Listed below are the estimated Vickers hardness, volume per atom and transverse speed of sound of 10 crystals of space group P31m, as calculated with MACE-MPA-0 using MACE 0.3.16.

| crystal | estimated Vickers hardness (GPa) | volume per atom (Å³) | transverse speed of sound (km/s) |
|---|---|---|---|
| AlGa2In3Sb6 | 3.2 | 32.91 | 2.025 |
| In6As5N | 3.6 | 26.71 | 2.059 |
| SiGe8Sn3 | 4.7 | 25.96 | 2.464 |
| Si5Ge4Sn3 | 4.8 | 24.90 | 2.689 |
| Al3Ga2InAs6 | 4.5 | 24.50 | 2.604 |
| Si8GeSn3 | 4.9 | 24.23 | 2.949 |
| Al3GaIn2P6 | 5.8 | 22.65 | 3.339 |
| Al6As3P2N | 5.1 | 19.67 | 3.216 |
| Ga6PN5 | 10.6 | 12.97 | 3.567 |
| Si5SnC6 | 20.4 | 11.42 | 5.809 |

The volumes per atom and transverse speeds of sound in the table are broadly anticorrelated: crystals with a larger volume per atom mostly show a lower transverse speed of sound. One deviation from the trend is found when Si5Ge4Sn3 is compared with Al3Ga2InAs6: with a larger volume per atom (24.90 Å³ against 24.50 Å³), Si5Ge4Sn3 nevertheless has a transverse speed of sound that is higher (2.689 km/s against 2.604 km/s).